Crystals that contain oxygen, minimum direct gap and effective electron mass

Table of minimum direct gap and effective electron mass, calculated with r2SCAN in Quantum ESPRESSO 7.5, covering 11 crystals that contain oxygen. Mean atomic masses were taken from the formulae and are not outputs of the runs.

| crystal | structure | mean atomic mass (u) | minimum direct gap (eV) | electron mass (mₑ) |
|---|---|---|---|---|
| Rb2TaNbO6 | Pmm2 | 54 | 2.822 | 0.6 |
| KScHf2O6 | Amm2 | 54 | 4.269 | 1.8 |
| Ba2ZrTiO6 | P4/mmm | 51 | 2.882 | 0.7 |
| La2ScAlO6 | C2/m | 45 | 4.546 | 0.7 |
| Sr2ZrTiO6 | P4/mmm | 41 | 3.034 | 0.6 |
| ZnO | P4_2/mnm | 41 | 1.254 | 0.2 |
| BaCO3 | R3m | 39 | 5.363 | 1.0 |
| MgO | P4_2/mnm | 20 | 4.119 | 0.4 |
| MgO | rock salt | 20 | 5.655 | 0.4 |
| BeO | P4_2/mnm | 13 | 7.982 | 0.6 |
| Li2O | antifluorite | 10 | 6.207 | 0.5 |

Range of minimum direct gap: from 1.254 eV for ZnO up to 7.982 eV for BeO. Where the minimum direct gap is larger, the mean atomic mass tends to be lower. The trend fails for KScHf2O6 and ZnO. Although the minimum direct gap of KScHf2O6 is larger (4.269 eV, against 1.254 eV), its mean atomic mass is higher, at 54 u against 41 u. La2ScAlO6 and MgO (P4_2/mnm) also go against the trend. La2ScAlO6 has the larger minimum direct gap (4.546 eV against 4.119 eV), yet its mean atomic mass is higher (45 u against 20 u).